Here are 9 crystals that contain platinum with their density of states near the Fermi level and degree of spin polarisation near the Fermi level, calculated with AM05 using SIESTA 5.4.2. Relaxation of the structures was done earlier, with PBE. The mean atomic mass in the table is not a calculated result. It follows directly from the formula.

\begin{tabular}{lrrr}
\hline
crystal & mean atomic mass (u) & DOS within 0.2 eV of the Fermi level (states/eV per atom) & degree of spin polarisation (\%) \\
\hline
FePtSb (P-62m) & 124.2 & 1.3 & 63.25 \\
CoNiPdPt (Cmmm) & 104.8 & 1.3 & 62.93 \\
FeCoPt2 (I-4m2) & 126.2 & 0.9 & 56.65 \\
FePtP (P-62m) & 94.0 & 0.9 & 44.94 \\
VPtSi (half-Heusler) & 91.4 & 0.9 & 96.89 \\
Fe5Ni4Pt (Pmmm) & 70.9 & 0.6 & 44.78 \\
MnPtGe (P6\_3/mmc) & 107.5 & 0.6 & 28.86 \\
MnGaPt (P6\_3/mmc) & 106.6 & 0.6 & 32.83 \\
MnInPt (P6\_3/mmc) & 121.6 & 0.6 & 36.49 \\
\hline
\end{tabular}

On the whole, the density of states near the Fermi level rises with the degree of spin polarisation near the Fermi level in this table. Against this, VPtSi has a higher degree of spin polarisation near the Fermi level than CoNiPdPt (96.89 % against 62.93 %), while its density of states near the Fermi level is lower: 0.9 states/eV per atom against 1.3 states/eV per atom. Although FePtP and Fe5Ni4Pt are nearly matched in degree of spin polarisation near the Fermi level (44.94 % and 44.78 %), their density of states near the Fermi level is quite different, 0.9 states/eV per atom for FePtP and 0.6 states/eV per atom for Fe5Ni4Pt.